### Table of formation energy and net spin moment per atom outside the frozen 4f shells for crystals that contain manganese

Below are 10 crystals that contain manganese with their formation energy and net spin moment per atom outside the frozen 4f shells. The values come from PBE calculations in VASP 6.6.1. The mean atomic mass needs no calculation beyond the formula itself.

```
crystal              formation energy (eV/atom)  mean atomic mass (u)  net moment per atom, without frozen 4f (μB)
DyMn3Rh3As4 (Amm2)                       -0.474                  85.1                                          0.0
Ho2MnGe3 (P6/mmm)                        -0.531                 100.4                                          0.4
Nd5Mn14B10 (Fmmm)                        -0.225                  55.1                                          0.8
Tb3Mn2C6 (P6_3/m)                        -0.280                  59.9                                          0.2
DyMn2CoGe2 (P6/mmm)                      -0.268                  79.4                                          0.9
Nd2Mn3FeGe4 (P-4m2)                      -0.460                  80.0                                          0.0
Tb3MnNi3 (P2_1/m)                        -0.326                 101.1                                          0.0
HoMn6Ge6 (P6/mmm)                        -0.311                  71.6                                          0.0
RbSmMnS3 (Cmcm)                          -1.692                  64.5                                          0.0
TbMn6Sn6 (P6/mmm)                        -0.122                  92.4                                          1.0
```

Where the formation energy is higher, the net spin moment per atom outside the frozen 4f shells is mostly larger too. HoMn6Ge6 and Ho2MnGe3 go against this: HoMn6Ge6 has the higher formation energy (-0.311 eV/atom against -0.531 eV/atom), yet its net spin moment per atom outside the frozen 4f shells is smaller (0.0 μB against 0.4 μB).